**Calculated density of states near the Fermi level and Fermi velocity of crystals of two elements**

For 8 crystals of two elements, the density of states near the Fermi level and Fermi velocity were calculated with PBE using GPAW 26.7.0, and the results are collected in the table below. The crystal structures used in these calculations had previously been relaxed with PBE+D3(BJ). The mean atomic mass listed in the table is not a result of the calculations but follows directly from the chemical formula.

```json
[
  {"crystal": "PtAs2 (P-3m1)", "mean atomic mass (u)": 114.97, "DOS within 0.2 eV of the Fermi level (states/eV per atom)": 0.41, "mean Fermi velocity (×10⁵ m/s)": 10.48},
  {"crystal": "PtSb2 (P-3m1)", "mean atomic mass (u)": 146.20, "DOS within 0.2 eV of the Fermi level (states/eV per atom)": 0.51, "mean Fermi velocity (×10⁵ m/s)": 10.00},
  {"crystal": "PtPb2 (P-3m1)", "mean atomic mass (u)": 203.16, "DOS within 0.2 eV of the Fermi level (states/eV per atom)": 0.46, "mean Fermi velocity (×10⁵ m/s)": 9.69},
  {"crystal": "PtSn2 (P-3m1)", "mean atomic mass (u)": 144.17, "DOS within 0.2 eV of the Fermi level (states/eV per atom)": 0.45, "mean Fermi velocity (×10⁵ m/s)": 9.53},
  {"crystal": "NiTe2 (CdI2 type)", "mean atomic mass (u)": 104.63, "DOS within 0.2 eV of the Fermi level (states/eV per atom)": 0.53, "mean Fermi velocity (×10⁵ m/s)": 6.06},
  {"crystal": "HgS (NiAs type)", "mean atomic mass (u)": 116.33, "DOS within 0.2 eV of the Fermi level (states/eV per atom)": 0.20, "mean Fermi velocity (×10⁵ m/s)": 4.22},
  {"crystal": "TiSe2 (CdI2 type)", "mean atomic mass (u)": 68.60, "DOS within 0.2 eV of the Fermi level (states/eV per atom)": 0.31, "mean Fermi velocity (×10⁵ m/s)": 4.18},
  {"crystal": "WN (I4/mmm)", "mean atomic mass (u)": 98.92, "DOS within 0.2 eV of the Fermi level (states/eV per atom)": 0.41, "mean Fermi velocity (×10⁵ m/s)": 3.73}
]
```

Of the crystals in the table, PtAs2 has the highest Fermi velocity (10.48 ×10⁵ m/s) and WN the lowest (3.73 ×10⁵ m/s). Crystals with a higher Fermi velocity tend to have a higher mean atomic mass as well, although the relation is not strict. PtAs2 departs from this tendency: its Fermi velocity is higher than that of PtPb2 (10.48 ×10⁵ m/s against 9.69 ×10⁵ m/s), yet its mean atomic mass is lower (114.97 u against 203.16 u). Among the 4 crystals that contain platinum, the Fermi velocity averages 9.93 ×10⁵ m/s, whereas the remaining crystals average 4.55 ×10⁵ m/s. PtPb2 and PtSn2 have nearly the same Fermi velocity (9.69 ×10⁵ m/s and 9.53 ×10⁵ m/s), yet their mean atomic mass differs clearly (203.16 u against 144.17 u).